# Table of Young's modulus, Debye temperature and bulk modulus for crystals of two elements

For each of 14 crystals of two elements, the table gives Young's modulus, Debye temperature and bulk modulus. The values come from calculations with EAM, carried out in LAMMPS 22 Jul 2025.

| crystal | Young's modulus (GPa) | elastic Debye temperature (K) | bulk modulus (GPa) |
|---|---|---|---|
| Ta2Mo (Fmmm) | 216.91 | 304 | 216.28 |
| TiW2 (I4/mmm) | 290.91 | 371 | 220.97 |
| ZrFe2 (cubic Laves) | 262.87 | 489 | 209.20 |
| CoMo15 (Pm-3m) | 301.54 | 454 | 243.52 |
| AlCu3 (Cu3Au type) | 150.45 | 399 | 155.13 |
| NiPd (Fd-3m) | 132.71 | 308 | 155.47 |
| FePd5 (Cm) | 144.09 | 297 | 190.62 |
| Ni2Cu7 (P-31m) | 148.53 | 369 | 147.65 |
| AlCo3 (Cu3Au type) | 389.44 | 671 | 200.84 |
| Al2Cu (I4/mmm) | 190.26 | 541 | 178.10 |
| AlW7 (P2/m) | 316.76 | 355 | 246.73 |
| CoPd3 (Cu3Au type) | 169.66 | 328 | 203.77 |
| AgPd3 (Cu3Au type) | 119.09 | 261 | 171.73 |
| PdPt (P4/mmm) | 177.83 | 266 | 268.64 |

The bulk modulus is highest for PdPt (268.64 GPa) and lowest for Ni2Cu7 (147.65 GPa). Where the bulk modulus is higher, the Young's modulus is mostly higher as well. The tendency does not hold in every case. Compare PdPt and AlCo3: the former has the higher bulk modulus (268.64 GPa against 200.84 GPa), but its Young's modulus is lower (177.83 GPa against 389.44 GPa). Although AlCo3 and CoPd3 are close in bulk modulus, at 200.84 GPa and 203.77 GPa, they differ clearly in Young's modulus, at 389.44 GPa and 169.66 GPa.